Computed work function and density of states near the Fermi level: films with (110) faces

For 18 films with (110) faces, work function and density of states near the Fermi level were calculated with LDA in VASP and are tabulated below. All crystal structures had been relaxed with PBEsol before these calculations.

| crystal | crystal structure | film | work function (eV) | DOS within 0.2 eV of the Fermi level (states/eV per atom) |
|---|---|---|---|---|
| Pd(110) | fcc | 6.8 Å | 5.1 | 2.272 |
| CoNi(110) | P4/mmm | 3.4 Å | 5.2 | 1.536 |
| HfW(110) | CsCl type | 11.6 Å | 4.5 | 1.352 |
| HfAlPd(110) | half-Heusler | 10.9 Å | 4.2 | 1.225 |
| LaCd(110) | – | 11 Å, Cd at the surface | 3.2 | 1.166 |
| AlFe(110) | CsCl type | 10.1 Å | 4.8 | 1.073 |
| TiFe(110) | – | 8 Å, Fe at the surface | 4.8 | 0.966 |
| MnRh2Sn(110) | Heusler | 6.6 Å | 4.8 | 0.781 |
| NbVN2(110) | Cmc2_1 | 7.9 Å | 3.2 | 0.672 |
| WSiGe(110) | I4mm | 11.5 Å | 4.6 | 0.622 |
| Al2RhRu(110) | P4/mmm | 10.5 Å | 5.0 | 0.607 |
| NiSn(110) | Pnma | 9.6 Å | 4.6 | 0.513 |
| TiNbSi4(110) | F222 | 8.3 Å | 4.5 | 0.488 |
| ZrHfN2(110) | P4/mmm | 9.0 Å | 2.5 | 0.408 |
| NiPdSi2(110) | P2_1/m | 8.6 Å | 4.9 | 0.329 |
| Cu(110) | – | 9 Å, Cu at the surface | 4.7 | 0.283 |
| AlIr(110) | CsCl type | 19.0 Å | 5.2 | 0.240 |
| HfTiC2(110) | P4/mmm | 8.9 Å | 4.4 | 0.179 |

No clear link between the work function and the density of states near the Fermi level appears here.